## Crystals of space group P3m1 and their calculated elastic constant C12, shear modulus and maximum zone-centre phonon frequency without LO shift

The table below lists the elastic constant C12, shear modulus and maximum zone-centre phonon frequency without LO shift of 11 crystals of space group P3m1, as calculated with LDA in CP2K.

```
crystal     C12 (GPa)  shear modulus (GPa)  max. phonon at Γ, no LO shift (cm⁻¹)
GaAlN2         134.02                118.2                                   716
InBAsP          49.69                 48.6                                   705
GaBSbP          49.84                 70.0                                   679
YGaN2           97.70                 39.1                                   647
InSbAsN         81.15                 22.4                                   463
AlGa2SbP2       49.68                 41.7                                   406
AlIn2As3        42.28                 32.0                                   356
ZnSnAsP         49.49                 34.7                                   326
AlIn2SbAs2      40.11                 27.4                                   312
GaInSbAs        40.78                 30.0                                   247
Bi2SbSe3        30.57                 27.1                                   187
```

A general tendency may be observed here: the higher the maximum zone-centre phonon frequency without LO shift, the higher, as a rule, the elastic constant C12. Consider, as a counterexample, InBAsP and YGaN2. The maximum zone-centre phonon frequency without LO shift is 705 cm⁻¹ for InBAsP and 647 cm⁻¹ for YGaN2, whereas the elastic constant C12 is 49.69 GPa and 97.70 GPa, so the elastic constant C12 of InBAsP is lower despite its higher maximum zone-centre phonon frequency without LO shift. If we separate the 3 crystals that contain nitrogen from the rest, we find a mean elastic constant C12 of 104.29 GPa for them and of 44.05 GPa for the others. The crystals GaAlN2 and InBAsP have nearly the same maximum zone-centre phonon frequency without LO shift (716 cm⁻¹ and 705 cm⁻¹) but clearly different elastic constants C12 (134.02 GPa and 49.69 GPa). The highest elastic constant C12 in the table belongs to GaAlN2 (134.02 GPa), the lowest to Bi2SbSe3 (30.57 GPa).